### Calculated maximum atomic spin moment and mean nearest-neighbour distance of crystals of three elements

Below are 20 crystals of three elements with their maximum atomic spin moment and mean nearest-neighbour distance. All values were calculated with PBE+U using SIESTA.

```
crystal  structure  max. spin moment of an atom (μB)  mean nearest-neighbour distance (Å)
Mn2P2O7       C2/m                              4.71                                 1.67
MnNiF4        Cmmm                              4.68                                 2.04
K2MnF4      I4/mmm                              4.65                                 2.25
V2Mn2O7       C2/m                              4.63                                 1.81
LiFeF4    I4_1/amd                              4.36                                 1.88
MnHO2       P2_1/c                              3.86                                 1.38
NaMnO2         P-1                              3.81                                 2.07
LiMnF4    I4_1/amd                              3.80                                 1.89
NbCrF6      I4/mmm                              3.75                                 1.99
FeSO4         Cmcm                              3.71                                 1.60
MnNiO3         R-3                              3.05                                 1.94
LiCrF4    I4_1/amd                              2.90                                 1.91
Rb3CrF6     I4/mmm                              2.87                                 2.18
K2CoF4      I4/mmm                              2.69                                 2.21
TaVO4        P-4m2                              1.94                                 2.01
HfNiF6       Fm-3m                              1.82                                 2.01
ZrNiF6       Fm-3m                              1.82                                 2.03
TiNiF6       Fm-3m                              1.82                                 1.92
K2NiO2      I4/mmm                              1.45                                 2.14
CuSeO4        Cmcm                              0.73                                 1.77
```

In this table, the maximum atomic spin moment and the mean nearest-neighbour distance don't seem to be related in any clear way. Mn2P2O7 comes out on top for maximum atomic spin moment with 4.71 μB, while CuSeO4 sits at the bottom with 0.73 μB.